For 10 crystals that contain lead, minimum direct gap, formation energy and effective electron mass were calculated with rev-vdW-DF2 in VASP and are tabulated below.

| crystal | structure | minimum direct gap (eV) | formation energy (eV/atom) | electron mass (mₑ) |
|---|---|---|---|---|
| ZnPbSe2 | Cm | 0.988 | -0.433 | 0.15 |
| Pb2SeS | P4/nmm | 0.327 | -0.609 | 0.13 |
| MgPbI4 | R-3m | 1.839 | -0.912 | 0.68 |
| CdPbO2 | P4/nmm | 1.673 | -1.070 | 0.51 |
| Pb3TeO6 | Cmcm | 0.952 | -1.118 | 0.73 |
| GePbO2 | Cmc2_1 | 1.782 | -1.229 | 0.36 |
| SnPbO2 | Cmc2_1 | 1.709 | -1.294 | 0.28 |
| Pb3SO6 | Cmcm | 2.673 | -1.445 | 0.83 |
| Pb2OF2 | C2/m | 2.882 | -1.926 | 0.51 |
| Ti2GePbO6 | P4mm | 2.504 | -2.448 | 1.06 |

Crystals with a larger minimum direct gap mostly have a lower formation energy. Counter to this, the formation energy of MgPbI4 (-0.912 eV/atom) is higher than that of Pb3TeO6 (-1.118 eV/atom), although MgPbI4 has the larger minimum direct gap (1.839 eV against 0.952 eV). The formation energy ranges from -2.448 eV/atom for Ti2GePbO6 to -0.433 eV/atom for ZnPbSe2. The 7 crystals that contain oxygen have a mean formation energy of -1.504 eV/atom, against -0.651 eV/atom for the rest.